Table of band gaps for crystals of two elements

For 11 crystals of two elements, the table gives the band gaps as calculated with PBE0 in VASP. All structures used here had first been relaxed with PBE+D3(BJ). Only the mean atomic mass comes from the formula. It is not an outcome of the calculations.

<table>
<tr><th>crystal</th><th>structure</th><th>mean atomic mass (u)</th><th>band gap (eV)</th></tr>
<tr><td>MnCl2</td><td>P4_2/nmc</td><td>41.9</td><td>5.438</td></tr>
<tr><td>HgO</td><td>P3_221</td><td>108.3</td><td>2.984</td></tr>
<tr><td>CdF2</td><td>rutile</td><td>50.1</td><td>5.679</td></tr>
<tr><td>SnH4</td><td>Pban</td><td>24.5</td><td>6.593</td></tr>
<tr><td>SiS2</td><td>Ibam</td><td>30.7</td><td>4.480</td></tr>
<tr><td>InS</td><td>P6_3/mmc</td><td>73.4</td><td>2.341</td></tr>
<tr><td>Bi2Te3</td><td>R-3m</td><td>160.2</td><td>1.063</td></tr>
<tr><td>AsF5</td><td>I4/m</td><td>28.3</td><td>6.790</td></tr>
<tr><td>TiS3</td><td>P2_1/m</td><td>36.0</td><td>1.813</td></tr>
<tr><td>MgCl2</td><td>CdI2 type</td><td>31.7</td><td>7.686</td></tr>
<tr><td>HgF2</td><td>rutile</td><td>79.5</td><td>3.719</td></tr>
</table>

The band gap and the mean atomic mass mostly move in opposite directions: crystals with a larger band gap usually show a lower mean atomic mass. HgF2 and TiS3 depart from this pattern. The band gap is larger for HgF2 (3.719 eV) than for TiS3 (1.813 eV), yet the mean atomic mass of HgF2, at 79.5 u, is higher than the 36.0 u found for TiS3.

The comparison of CdF2 with SiS2 gives one more exception. The band gap is larger for CdF2 (5.679 eV) than for SiS2 (4.480 eV), whereas CdF2's mean atomic mass of 50.1 u is higher than the 30.7 u found for SiS2. The mean band gap is 2.878 eV for the 3 crystals that contain sulfur and 4.994 eV for the others.